Comparing crystals of four elements by elastic constant C11 and volume per atom

Here we look at 14 crystals of four elements. For each one, the table gives the elastic constant C11 and volume per atom as calculated with PET-OMat-S using UPET.

```
crystal       structure  C11 (GPa)  volume per atom (Å³)
BeCd5Te4Se2        P3m1      56.88                31.835
SrAg2BiP           I4mm      78.66                24.762
Ba2TaPS6            R-3      66.37                23.155
Mg2Zn2SeS3         P3m1      91.29                22.521
La2Zn3Ni4Ge3     P6/mmm     145.56                16.725
CrCoIrPb          F-43m     182.92                15.660
Ga2CuPt4Re         R-3m     237.62                15.062
InNi3CuAg         P-6m2     153.20                13.858
TiNbAl3Ni3          R3m     219.23                13.800
LaTi2BiO6        P4/mmm     296.82                12.552
Mg4WSiO8           P3m1     110.69                11.665
Li2TaZnO4         P-6m2     210.78                11.383
VSi2BiO8          I-4m2     267.79                11.373
ZrNb4CrN6          P3m1     373.35                10.834
```

Looking down the column, ZrNb4CrN6 has the highest elastic constant C11 in the table (373.35 GPa), while BeCd5Te4Se2 has the lowest (56.88 GPa). Next, compare elastic constant C11 and volume per atom. In this table, a higher elastic constant C11 usually goes along with a smaller volume per atom. Exceptions do occur, such as Ga2CuPt4Re compared with Mg4WSiO8. With 237.62 GPa against 110.69 GPa, Ga2CuPt4Re has the higher elastic constant C11, but its volume per atom (15.062 Å³) is larger than that of Mg4WSiO8 (11.665 Å³).